## Computed band gap and net spin moment per atom for crystals of space group C2 that contain sulfur

Values for band gap and net spin moment per atom of 8 crystals of space group C2 that contain sulfur come from PBE calculations run in VASP.

| crystal | band gap (eV) | net moment per atom (μB) |
|---|---|---|
| CoCu2SnS4 | 0.2 | 0.0 |
| KMnP2S7 | 0.0 | 0.4 |
| KCrP2S7 | 1.2 | 0.3 |
| Ti3Sn3S2O2 | 0.0 | 0.1 |
| Ti3Pb3S2O2 | 0.0 | 0.1 |
| NaCrP2S7 | 1.2 | 0.3 |
| NaVP2S7 | 0.2 | 0.2 |
| V2In2S3O3 | 0.0 | 0.4 |

For the 4 entries that contain phosphorus, the net spin moment per atom averages 0.3 μB. The remaining ones average 0.2 μB. Sorting by the band gap does not sort the net spin moment per atom in any clear way.

Expect band gaps from PBE to be somewhat smaller than experiment. Keep in mind that this type of calculation doesn't establish that every crystal listed can be made. Some are hypothetical.